**The change in volume per atom and gap between filled and empty levels of point defects in crystals that contain tantalum**

We calculated the change in volume per atom and gap between filled and empty levels of 10 point defects in crystals that contain tantalum. The calculations used r2SCAN and were run in the unnamed code.

```
crystal,crystal structure,defect,change in volume (%),gap between filled and empty levels (eV)
Lu2TaNbO8,P2,"Br-doped, cell of 24 atoms",12.617,0.768
Ba5Ta4O15,P-3m1,"Br-doped, cell of 24 atoms",7.429,0.000
TaBiO4,P-1,"Se-doped, cell of 24 atoms",5.536,2.351
K2TaSbO6,P4/mmm,16.7% N,2.673,0.000
Ta2O5,Cmmm,8.33% Bi,1.223,2.130
Ta3N5,Cmcm,"Sn-doped, cell of 48 atoms",0.655,0.000
TaNbP2,Imm2,"Ge-doped, cell of 36 atoms",0.554,0.000
Ta4As3P,C2,16.7% Ge,0.449,0.000
LiTaO3,R3c,7.14% Te,0.325,0.506
YTaO4,C2/c,"Zr-doped, cell of 24 atoms",-2.503,0.075
```

The data give no clear trend between the gap between filled and empty levels and the change in volume per atom. Br-doped Lu2TaNbO8 has the largest change in volume per atom in the table, 12.617 %. Zr-doped YTaO4 has the smallest, -2.503 %.